Calculated density, mean nearest-neighbour distance and formation energy for crystals of three elements

Here we look at 15 crystals of three elements. Their density, mean nearest-neighbour distance and formation energy were calculated with PBEsol, using VASP 6.6.1, and are given in the table.

```
crystal,structure,density (g/cm³),mean nearest-neighbour distance (Å),formation energy (eV/atom)
Zn4SeS3,Cmmm,5.50,2.524,-0.499
OsAsP,P2/m,10.41,2.386,-0.377
MnFePd2,Pmmm,9.96,2.646,-0.092
TaW2Si6,C2/m,9.65,2.622,-0.470
NiPtS2,P-3m1,9.13,2.417,-0.184
Ca2SiO4,P-3m1,3.17,1.801,-3.039
MgTiO3,R32,3.93,1.968,-3.023
RbAgF3,cubic perovskite,5.11,2.346,-1.880
Au4Pd5Sn3,P3m1,13.76,2.747,-0.271
ScCuF4,R-3m,4.43,2.121,-2.781
HfSiGe,C2/c,9.39,2.659,-0.565
Al5GeSn2,P3m1,4.18,2.732,0.168
TiNbO4,Pmma,3.16,1.889,-2.793
MgGa6Fe6,P6/mmm,7.44,2.500,-0.223
NiAuSn2,P-31m,10.49,2.648,-0.215
```

When we compare the mean nearest-neighbour distance with the formation energy, we see that a larger mean nearest-neighbour distance usually comes with a higher formation energy. This does not hold for HfSiGe and NiPtS2, though: the mean nearest-neighbour distance of HfSiGe is larger (2.659 Å compared with 2.417 Å), yet its formation energy is lower than that of NiPtS2 (-0.565 eV/atom compared with -0.184 eV/atom). Au4Pd5Sn3 comes out with the largest mean nearest-neighbour distance in the table, 2.747 Å, while Ca2SiO4 has the smallest, 1.801 Å.